For 7 tin-doped crystals, the gap between filled and empty levels and distance to the site's neighbours were calculated with r2SCAN in the unnamed code. The values are collected in the following table.

```
crystal       crystal structure                      defect  gap between filled and empty levels (eV)  mean distance to neighbours (Å)
PbTiO3                   P2_1/m  Sn-doped, cell of 30 atoms                                     2.731                           2.3827
CdGeAs2                   I-42d  Sn-doped, cell of 32 atoms                                     0.064                           2.6029
ZnO                 zinc blende  Sn-doped, cell of 32 atoms                                     1.172                           2.1682
AlGaIn2Sb3As                 Cm  Sn-doped, cell of 32 atoms                                     0.000                           2.7951
GaSb                zinc blende  Sn-doped, cell of 32 atoms                                     0.000                           2.6136
BeCdGe2P4                   I-4  Sn-doped, cell of 40 atoms                                     1.274                           2.5178
Ga3In4AsP6                   Cm  Sn-doped, cell of 28 atoms                                     0.000                           2.6761
```

Of the crystals in the table, 3 contain gallium. Their mean gap between filled and empty levels is 0.000 eV, against 1.310 eV for the others. The table shows a tendency for the distance to the site's neighbours to be smaller in crystals whose gap between filled and empty levels is larger. One counterexample is Sn-doped PbTiO3, whose gap between filled and empty levels of 2.731 eV is larger than that of Sn-doped ZnO (1.172 eV). Its distance to the site's neighbours of 2.3827 Å is nevertheless larger than the 2.1682 Å found for Sn-doped ZnO.